Survey of crystals of space group Amm2 that contain oxygen with respect to minimum direct gaps

For 13 crystals of space group Amm2 that contain oxygen, the minimum direct gaps were calculated with LDA using GPAW. The results are collected in the following table. The atomic positions and cell parameters were fixed at the result of a preceding relaxation with r2SCAN. The column for mean atomic mass is computed from the formula of each crystal and is independent of the method used.

\begin{tabular}{lrr}
\hline
crystal & minimum direct gap (eV) & mean atomic mass (u) \\
\hline
ZrHfGe2O6 & 2.98 & 51 \\
Ta2NbTl3B2O12 & 2.21 & 64 \\
BaZr2PbO6 & 3.27 & 62 \\
Zr3HfO8 & 4.14 & 48 \\
Zr3TiO8 & 2.83 & 37 \\
ZnCdSn4O10 & 0.89 & 51 \\
ZrTiGe2O6 & 2.37 & 38 \\
Ba2TiSnO6 & 2.51 & 54 \\
KScHf2O6 & 3.58 & 54 \\
BaTiO3 & 2.56 & 47 \\
KYSn2O6 & 2.23 & 46 \\
CaTi2PbO6 & 2.56 & 44 \\
BaSrZr2O6 & 3.43 & 50 \\
\hline
\end{tabular}

The largest minimum direct gap in the table belongs to Zr3HfO8 (4.14 eV), the smallest to ZnCdSn4O10 (0.89 eV). In this table, the minimum direct gap shows no clear dependence on the mean atomic mass.